The table below gives the distance to the site's neighbours, substitution energy and change in volume per atom of 14 point defects in crystals that contain yttrium, as calculated with PBE in VASP.

| crystal | crystal structure | defect | mean distance to neighbours (Å) | substitution energy (eV) | change in volume (%) |
|---|---|---|---|---|---|
| YAlInN3 | P3m1 | Si-doped, cell of 24 atoms | 2.6337 | 4.5 | 10.6 |
| La5YO9 | R3 | P-doped, cell of 30 atoms | 2.7416 | 7.6 | 4.6 |
| YScAlN3 | P3m1 | S-doped, cell of 24 atoms | 2.4750 | 1.5 | 3.9 |
| Y2NiPtBi2 | R3m | Ag-doped, cell of 24 atoms | 2.9653 | 0.9 | 2.6 |
| LaYAlGaO6 | R3 | Zn-doped, cell of 40 atoms | 2.0523 | 6.0 | 2.0 |
| YB2C2 | P4/mbm | Sr-doped, cell of 40 atoms | 2.7816 | 1.0 | 1.9 |
| YAgO2 | P6_3/mmc | Cd-doped, +1.2% biaxial strain in the (0001) plane, cell of 32 atoms | 2.1946 | 0.5 | 0.9 |
| Y2Pt2BiSb | R3m | Te-doped, cell of 24 atoms | 2.9373 | 0.6 | 0.8 |
| La4Y2O9 | P3m1 | Hf-doped, cell of 45 atoms | 2.0442 | 1.0 | 0.3 |
| YAuO2 | P6_3/mmc | N-doped, −1.5% biaxial strain in the (0001) plane, cell of 32 atoms | 2.2266 | 4.6 | 0.1 |
| La3Y | P6_3/mmc | Lu-doped, cell of 24 atoms | 3.7041 | 0.0 | −0.4 |
| YInN2 | P4/mmm | Mg-doped, cell of 32 atoms | 2.4045 | −1.0 | −0.7 |
| YSc2AlN4 | P2/m | Zr-doped, cell of 32 atoms | 2.2319 | −1.0 | −1.7 |
| Li6LaYBi4 | P2/m | Ge-doped, cell of 24 atoms | 3.0040 | 0.7 | −2.6 |

The 5 crystals that contain oxygen have a mean substitution energy of 3.9 eV, and the others one of 0.8 eV. The substitution energy and the change in volume per atom broadly rise together: the crystals with a higher substitution energy mostly have a larger change in volume per atom. An exception is seen with N-doped YAuO2 and Ag-doped Y2NiPtBi2: N-doped YAuO2 has the higher substitution energy (4.6 eV against 0.9 eV), yet its change in volume per atom (0.1 %) is smaller than that of Ag-doped Y2NiPtBi2 (2.6 %). Likewise, Ge-doped Li6LaYBi4 does not follow the tendency when set beside Lu-doped La3Y. At 0.7 eV, its substitution energy is higher than the 0.0 eV of Lu-doped La3Y, while its change in volume per atom (−2.6 %) is smaller than that of Lu-doped La3Y (−0.4 %). Neutral defects were assumed throughout, with energies referred to exchange of atoms with the pure elements.